Table of volume per atom and density, calculated with SevenNet-l3i5 in SevenNet, covering 11 elemental crystals.

```
crystal  structure  volume per atom (Å³)  density (g/cm³)
Na             bcc                36.693            1.040
Sb           Pm-3m                30.040            6.731
Sn        I4_1/amd                28.362            6.950
Sb             bcc                27.440            7.368
Mg             hcp                22.914            1.761
Ge            Ia-3                21.995            5.483
Ge           Pm-3m                19.480            6.191
Nb             hcp                18.974            8.131
Ag             fcc                18.069            9.913
Co             bcc                10.987            8.907
Mn             hcp                10.763            8.476
```

- Most crystals with a larger volume per atom have a lower density, but the trend is not strict.
- Sb (Pm-3m) goes against this: its volume per atom is larger than that of Mg (30.040 Å³ against 22.914 Å³), yet its density of 6.731 g/cm³ is higher than the 1.761 g/cm³ of Mg.
- Sb (Pm-3m) is the denser of the two even though its volume per atom is larger. The reason is its heavier atoms: a mean atomic mass of 122 u against 24 u for Mg.
- Ag has the highest density, at 9.913 g/cm³. Na has the lowest, at 1.040 g/cm³.